## Results for crystals that contain titanium: formation energy and volume per atom

For 15 crystals that contain titanium, formation energy and volume per atom were calculated with MACE-MPA-0 using MACE 0.3.16. The results are given below. Mean atomic masses are derived from the formulas, not from the calculations.

| crystal | structure | formation energy (eV/atom) | volume per atom (Å³) | mean atomic mass (u) |
|---|---|---|---|---|
| TiNi2 | cubic Laves | -0.3475 | 12.674 | 55.08 |
| Ti2CN | Pmm2 | -1.3677 | 9.827 | 30.44 |
| TiVN2 | R-3m | -1.4112 | 8.969 | 31.71 |
| TiAlRuBiO6 | R3 | -2.0467 | 11.508 | 48.09 |
| BaTi2PbO6 | Amm2 | -2.8470 | 13.307 | 53.63 |
| Ba2SrHfTi2O9 | Cmmm | -3.3275 | 13.437 | 52.03 |
| Eu2TiSnO6 | P4/mmm | -2.7837 | 13.053 | 56.65 |
| CaTiRuPbO6 | I-4 | -2.1828 | 12.213 | 49.22 |
| TiSe | NiAs type | -1.0877 | 17.279 | 63.42 |
| CaZrTiPbO6 | F-43m | -2.8557 | 13.362 | 48.24 |
| Ti4TaNb2Al9 | Pmmm | -0.3583 | 16.247 | 50.07 |
| TiMo2Si2C5 | R3m | 0.0718 | 11.973 | 35.60 |
| Ti4MoN5 | R-3m | -1.4570 | 9.703 | 35.75 |
| LaLuTi2O6 | P4/mmm | -3.1731 | 11.895 | 50.56 |
| Ti2SiGeO8 | I-4 | -2.6169 | 9.415 | 27.04 |

- The formation energy ranges from -3.3275 eV/atom for Ba2SrHfTi2O9 to 0.0718 eV/atom for TiMo2Si2C5.
- In this table, formation energy and mean atomic mass appear unrelated.
- Separating the 8 crystals that contain oxygen from the others gives mean formation energies of -2.7292 eV/atom and -0.8511 eV/atom, respectively.